Calculated density of states near the Fermi level, maximum zone-centre phonon frequency without LO shift, minimum optical phonon frequency and net spin moment per atom of crystals that contain scandium

Values of density of states near the Fermi level, maximum zone-centre phonon frequency without LO shift, minimum optical phonon frequency and net spin moment per atom are given for 8 crystals that contain scandium. All were calculated with PBEsol in the unnamed code.

```
crystal        structure  DOS within 0.2 eV of the Fermi level (states/eV per atom)  max. phonon at Γ, no LO shift (cm⁻¹)  min. optical phonon at Γ (cm⁻¹)  net moment per atom (μB)
ScTiO3              R-3c                                                        0.4                                603.54                           -243.3                     0.194
Sr2ScRuO6          Fm-3m                                                        0.3                                818.56                           -122.8                     0.240
Sc2Zn4FeGe2       I4/mmm                                                        0.4                                275.00                             73.7                     0.200
ScCoH2              Pmmm                                                        0.6                               1593.39                            122.7                     0.058
ScMnCo              Imma                                                        0.9                                328.76                            138.8                     0.390
ScCo2        cubic Laves                                                        1.3                                331.72                            159.7                     0.455
ScCrH2              Pmmm                                                        0.4                               1459.21                            166.2                     0.536
ScFe2        cubic Laves                                                        0.7                                344.69                            195.7                     0.841
```

- The largest net spin moment per atom in the table belongs to ScFe2 (0.841 μB), the smallest net spin moment per atom to ScCoH2 (0.058 μB).
- Crystals with a higher minimum optical phonon frequency tend to have a larger net spin moment per atom.
- An exception is ScCoH2: its minimum optical phonon frequency is higher than that of Sr2ScRuO6 (122.7 cm⁻¹ against -122.8 cm⁻¹), but its net spin moment per atom is smaller (0.058 μB against 0.240 μB).

The table reports imaginary phonon frequencies as negative values. Any such value shows that the structure is not stable in its present form.